Crystals of three elements, calculated densities of states near the Fermi level

Table lists 13 crystals of three elements with densities of states near the Fermi level, calculated with rev-vdW-DF2 in VASP 6.6.1. Crystal structures were relaxed with PBE before these calculations. The mean atomic mass column comes from the formula, not from the calculations.

\begin{tabular}{lrrr}
\hline
crystal & structure & mean atomic mass (u) & DOS within 0.2 eV of the Fermi level (states/eV per atom) \\
\hline
MnAuP & P-62m & 94 & 0.845 \\
TiTaRe2 & P2/m & 150 & 0.527 \\
GaMo6Sb & Pm-3 & 96 & 0.515 \\
AlNiCu2 & Cmmm & 53 & 0.508 \\
GaMo6As & Pm-3 & 90 & 0.468 \\
NbCr2Si6 & C222 & 41 & 0.453 \\
CoNiGe2 & Pmc2\_1 & 66 & 0.372 \\
Ta2NbSi6 & C222 & 69 & 0.372 \\
Si2Pb3C3 & P3m1 & 89 & 0.335 \\
TiTa2C3 & P-3m1 & 74 & 0.315 \\
Pt2SiGe & P2\_1 & 123 & 0.231 \\
Ge4SnC3 & P3m1 & 56 & 0.225 \\
W3Si4Ge2 & Fmm2 & 90 & 0.142 \\
\hline
\end{tabular}

Of all entries, MnAuP has the highest density of states near the Fermi level and W3Si4Ge2 the lowest (0.845 states/eV per atom and 0.142 states/eV per atom). Checked mean atomic mass against density of states near the Fermi level: no clear connection in these data. Crystals that contain germanium: 4, mean density of states near the Fermi level 0.242 states/eV per atom. All others: mean 0.482 states/eV per atom.